**Crystals with the rock-salt structure: calculated mean nearest-neighbour distance and maximum zone-centre phonon frequency without LO shift**

Listed below are the mean nearest-neighbour distance and maximum zone-centre phonon frequency without LO shift of 9 crystals with the rock-salt structure, as calculated using PBE+D3 and the VASP code.

```
crystal,mean nearest-neighbour distance (Å),"max. phonon at Γ, no LO shift (cm⁻¹)"
AgF,2.50,164
NaF,2.32,245
BaS,3.19,142
NaCl,2.82,156
AlN,2.02,464
LiF,2.00,313
NaI,3.20,114
NaBr,2.97,126
KF,2.69,176
```

For most of the crystals, a larger mean nearest-neighbour distance goes together with a lower maximum zone-centre phonon frequency without LO shift. One departure from the trend involves BaS and NaBr: BaS has the larger mean nearest-neighbour distance of the two (3.19 Å versus 2.97 Å) but the higher maximum zone-centre phonon frequency without LO shift (142 cm⁻¹ versus 126 cm⁻¹). Comparable values of the mean nearest-neighbour distance (2.02 Å for AlN, 2.00 Å for LiF) are accompanied by distinctly different values of the maximum zone-centre phonon frequency without LO shift (464 cm⁻¹ and 313 cm⁻¹). In the series NaF 2.32 Å, NaCl 2.82 Å, NaBr 2.97 Å, NaI 3.20 Å, the mean nearest-neighbour distance increases consistently as one element moves down its group.